**Calculated density and volume per atom of crystals that contain germanium**

Listed below are 7 crystals that contain germanium with their density and volume per atom. All values were calculated with SCAN in VASP.

| crystal | density (g/cm³) | volume per atom (Å³) |
|---|---|---|
| RuGe (P2_13) | 10.23 | 14.093 |
| PtSiGe (half-Heusler) | 9.94 | 16.466 |
| TaNbGe (P3m1) | 10.75 | 17.846 |
| HfCo6SiGe5 (P6mm) | 9.44 | 12.495 |
| ZrCo6SiGe5 (P6mm) | 8.48 | 12.596 |
| GePbO4 (Cmmm) | 8.20 | 11.610 |
| La3AgGeS7 (P6_3) | 4.89 | 23.274 |

No clear relation between the volume per atom and the density can be seen in this table. Density is obtained as the mean atomic mass divided by the volume per atom. With the mass in u and the volume in Å³, the result is multiplied by 1.6605 to give g/cm³. The volume per atom ranges from 11.610 Å³ for GePbO4 to 23.274 Å³ for La3AgGeS7.